## Outward shift of the neighbours and maximum shift of a host atom in point defects in crystals that contain palladium

Here we look at 15 point defects in crystals that contain palladium. The table shows their outward shift of the neighbours and maximum shift of a host atom. We calculated these values with PET-OMAD-S, using UPET.

| crystal | crystal structure | defect | mean outward shift of neighbours (Å) | max. shift of a host atom (Å) |
|---|---|---|---|---|
| BaSrPd4As4 | C2/m | As vacancy (site 1 of 2), cell of 29 atoms | 0.37 | 0.5 |
| Pd3Bi2S2 | R-3m | Bi-on-Pd antisite, cell of 28 atoms | 0.33 | 0.4 |
| La2CuPdSb4 | P-4m2 | Sb-on-Cu antisite, cell of 32 atoms | 0.32 | 0.4 |
| Pd3Pt3Si2Ge | P-62m | Si vacancy, cell of 26 atoms | 0.06 | 0.1 |
| PdRuSi4 | R-3m | Pd-on-Ru antisite, cell of 24 atoms | 0.05 | 0.0 |
| MgPd5P | P4/mmm | Mg-on-Pd antisite (12-fold site), cell of 28 atoms | 0.01 | 0.1 |
| PdPb2 | I4/mcm | Pd vacancy, cell of 23 atoms | -0.01 | 0.0 |
| AuPd | R-3m | Pd vacancy, cell of 31 atoms | -0.03 | 0.0 |
| CdPd5As | P4/mmm | Pd-on-Cd antisite, cell of 28 atoms | -0.04 | 0.0 |
| AuPd3 | Cu3Au type | Pd vacancy, cell of 31 atoms | -0.04 | 0.0 |
| LiPd7 | Fm-3m | Pd vacancy (next to 12 Pd), cell of 31 atoms | -0.05 | 0.0 |
| InAuPd3Sn | P3m1 | Pd vacancy (next to 3 Au, 2 In, 3 Pd and 3 Sn), cell of 35 atoms | -0.07 | 0.1 |
| PdF3 | R-3c | F vacancy, cell of 31 atoms | -0.08 | 0.2 |
| Pd4S | P-42_1c | S vacancy, cell of 39 atoms | -0.11 | 0.3 |
| Mg4Pd3 | R-3 | Mg vacancy (next to 2 Mg and 6 Pd), cell of 27 atoms | -0.31 | 2.5 |

The outward shift of the neighbours does not rise or fall in any clear way with the maximum shift of a host atom. For these crystals, the two seem unrelated. Which crystal has the largest outward shift of the neighbours? The answer is the As vacancy in BaSrPd4As4, with 0.37 Å. The smallest outward shift of the neighbours is found for the Mg vacancy in Mg4Pd3, with -0.31 Å.